The table lists the surface energy and net spin moment per atom of 10 films with (100) faces, which we calculate with PBEsol in the unnamed code.

```
crystal	crystal structure	film	surface energy (J/m²)	net moment per atom (μB)
Fe2Ni(100)	C2/m	6.1 Å	2.42	1.99
CoNiCu(100)	I4mm	6.2 Å	2.54	0.79
Ni5Pd(100)	C2/m	3.8 Å	2.50	0.74
KMnCoAs2(100)	I-4m2	5.7 Å	1.07	0.70
Ti3Cr2N5(100)	C2/m	12.6 Å	2.61	0.40
VO2(100)	Pnma	18.5 Å	0.47	0.33
Sr2CoCu2S2O2(100)	I4/mmm	3.8 Å	0.80	0.29
FeCoB2(100)	Pmn2_1	9.0 Å	3.41	0.27
Mg4NiO5(100)	C2/m	12.8 Å	3.13	0.21
Th2CoN3(100)	Immm	7.0 Å	2.11	0.08
```

In this table the net spin moment per atom and the surface energy show no clear relation.